**Computed transverse speed of sound, Young's modulus and mean nearest-neighbour distance for crystals of space group F-43m**

The following table holds transverse speed of sound, Young's modulus and mean nearest-neighbour distance of 18 crystals of space group F-43m, as computed with PET-OMAD-S in UPET.

```
crystal    transverse speed of sound (km/s)  Young's modulus (GPa)  mean nearest-neighbour distance (Å)
TiSi5N8                                6.14                    387                                 1.85
Zr5SiN8                                4.27                    267                                 2.01
Hf5GeN8                                3.11                    258                                 2.04
Be5Co                                  5.66                    275                                 2.14
Be5Pd                                  5.02                    283                                 2.23
ReTeS                                  2.08                    102                                 2.49
ZnIn4HgS8                              2.06                     61                                 2.49
Li2CuGe                                2.86                    100                                 2.54
In2AsP                                 2.33                     73                                 2.57
VAlRe2                                 2.26                    189                                 2.63
AlAgPtRu                               2.09                    148                                 2.66
Li2InRh                                1.99                     69                                 2.70
GaInSb2                                1.99                     57                                 2.71
TiTaRuW                                2.41                    218                                 2.71
NbRuMo2                                2.88                    233                                 2.71
TaRuWMo                                2.58                    269                                 2.72
TiNbMo2                                2.28                    126                                 2.74
CaZrIr4                                2.44                    234                                 2.76
```

The table shows the Young's modulus mostly following the transverse speed of sound: higher transverse speed of sound, higher Young's modulus. Li2CuGe and VAlRe2 do not fit the tendency. With the higher transverse speed of sound (2.86 km/s against 2.26 km/s), Li2CuGe still has the lower Young's modulus (100 GPa against 189 GPa). Li2CuGe matches NbRuMo2 closely in transverse speed of sound (2.86 km/s against 2.88 km/s) but not in Young's modulus, where it has 100 GPa against 233 GPa. The Young's modulus spans from 57 GPa for GaInSb2 to 387 GPa for TiSi5N8.